### Calculated work function, mean nearest-neighbour distance and surface energy of films with (110) faces that contain molybdenum

The table lists the work function, mean nearest-neighbour distance and surface energy of 18 films with (110) faces that contain molybdenum. All values were calculated with PBEsol in the unnamed plane-wave code.

| crystal | crystal structure | film | work function (eV) | mean nearest-neighbour distance (Å) | surface energy (J/m²) |
|---|---|---|---|---|---|
| W3Mo2(110) | I4/mmm | 6.7 Å | 4.86 | 2.6583 | 3.50 |
| TiTa4Mo5(110) | P4/mmm | 6.8 Å | 4.76 | 2.7178 | 2.93 |
| MoAs2(110) | C2/m | 9.1 Å | 4.75 | 2.5228 | 1.30 |
| W4Mo3(110) | I4/mmm | 11.1 Å | 4.75 | 2.6590 | 3.43 |
| ReMoTe2S2(110) | Imm2 | 15.1 Å | 4.74 | 2.4615 | 0.58 |
| TiNb2Mo3(110) | P4/mmm | 6.7 Å | 4.68 | 2.7022 | 2.72 |
| Ta3WMo2(110) | P4/mmm | 4.5 Å | 4.65 | 2.6445 | 3.05 |
| W6Mo(110) | C2/m | 13.0 Å | 4.63 | 2.6448 | 3.79 |
| Mo(110) | bcc | 11.1 Å | 4.63 | 2.6420 | 3.11 |
| TiMo8(110) | I4/mmm | 13.3 Å | 4.63 | 2.6578 | 3.09 |
| TiNi4Mo(110) | C2/m | 10.1 Å | 4.58 | 2.4500 | 2.91 |
| TaWMo2(110) | Heusler | 4.5 Å | 4.55 | 2.5804 | 3.14 |
| Co2NiMo2(110) | I4/mmm | 3.7 Å | 4.51 | 2.3743 | 2.83 |
| Nb4WMo5(110) | P4/mmm | 4.5 Å | 4.50 | 2.5897 | 2.95 |
| TiMo6(110) | C2/m | 8.6 Å | 4.36 | 2.5737 | 3.32 |
| Mo5As4(110) | I4/m | 20.3 Å | 4.21 | 2.5093 | 1.18 |
| Ru2Mo(110) | C2/m | 7.8 Å | 4.18 | 2.5125 | 3.36 |
| TaMoN(110) | P4/nmm | 8.7 Å | 3.87 | 2.1236 | 2.61 |

As a rule, a larger mean nearest-neighbour distance goes with a larger work function in this table. The tendency does not hold for Nb4WMo5(110) and ReMoTe2S2(110). The mean nearest-neighbour distance of Nb4WMo5(110) is 2.5897 Å, that of ReMoTe2S2(110) is 2.4615 Å. The work function of Nb4WMo5(110) is 4.50 eV, that of ReMoTe2S2(110) is 4.74 eV, so it is smaller for Nb4WMo5(110). W6Mo(110) and MoAs2(110) are another exception. W6Mo(110) has the larger mean nearest-neighbour distance, with 2.6448 Å against 2.5228 Å. Yet its work function of 4.63 eV is smaller than that of MoAs2(110), which is 4.75 eV.